Calculated bulk modulus, Young's modulus and electronic permittivity for crystals of space group Imm2

We calculated bulk modulus, Young's modulus and electronic permittivity for 6 crystals of space group Imm2 with r2SCAN, using the unnamed plane-wave code, and put the results in the table below. The mean atomic mass is fixed by the formula alone and isn't an output of the calculations.

| crystal | mean atomic mass (u) | bulk modulus (GPa) | Young's modulus (GPa) | electronic relative permittivity |
|---|---|---|---|---|
| LuYAl2O6 | 41.4 | 208.7 | 280 | 3.92 |
| LaYAl2O6 | 37.8 | 203.5 | 307 | 4.15 |
| YSc2In2N5 | 47.8 | 189.7 | 291 | 8.35 |
| ScGa2N3 | 37.7 | 174.9 | 182 | 5.88 |
| Al2GaAsP2 | 43.4 | 84.6 | 127 | 8.36 |
| Al3As2P | 43.6 | 80.6 | 118 | 7.91 |

Of all the crystals listed, Al2GaAsP2 comes out with the highest electronic permittivity, 8.36, while LuYAl2O6 has the lowest, 3.92. Bulk modulus and electronic permittivity mostly pull in opposite directions in this table. It doesn't hold for YSc2In2N5 compared with ScGa2N3. Its bulk modulus is higher (189.7 GPa against 174.9 GPa), yet its electronic permittivity, at 8.35, is higher than that of ScGa2N3, at 5.88. The 3 crystals that contain yttrium have a mean electronic permittivity of 5.47, the rest 7.38.